# Surface energy and mean nearest-neighbour distance of films that contain aluminium from calculation

For 15 films that contain aluminium, the table reports surface energy and mean nearest-neighbour distance. All entries come from PET-OMAD-S calculations run in UPET.

\begin{tabular}{lrrrr}
\hline
crystal & crystal structure & film & surface energy (J/m²) & mean nearest-neighbour distance (Å) \\
\hline
Al2PN(11-20) & R3m & 6.9 Å & 0.626 & 1.973 \\
AlCo(001) & P2\_13 & 4.5 Å & 1.978 & 2.271 \\
AlAs(110) & zinc blende & 10.0 Å & 0.785 & 2.440 \\
AlGa4As5(100) & Imm2 & 6.0 Å & 0.691 & 2.445 \\
AlCu(100) & C2/m & 13.7 Å & 1.436 & 2.446 \\
AlGaInAs3(010) & Imm2 & 8.2 Å & 0.624 & 2.480 \\
TiAlCu2(110) & P4mm & 8.3 Å & 1.694 & 2.484 \\
Al3Cu4(100) & C2/m & 8.4 Å & 1.601 & 2.487 \\
Al4CuRh(100) & I422 & 12.0 Å & 1.675 & 2.496 \\
Al2CdPt(10-10) & P-3m1 & 3.6 Å & 1.086 & 2.524 \\
AlPt(110) & P2\_13 & 10.3 Å & 1.826 & 2.524 \\
AlInSbAs(11-20) & P3m1 & 6.5 Å & 0.525 & 2.537 \\
ZnAl4Pd(100) & I422 & 12.4 Å & 1.178 & 2.549 \\
TiAl6Mo(010) & C2/m & 3.8 Å & 1.923 & 2.588 \\
AlSb(110) & zinc blende & 13.1 Å & 0.606 & 2.653 \\
\hline
\end{tabular}

No clear relation between mean nearest-neighbour distance and surface energy appears in this table.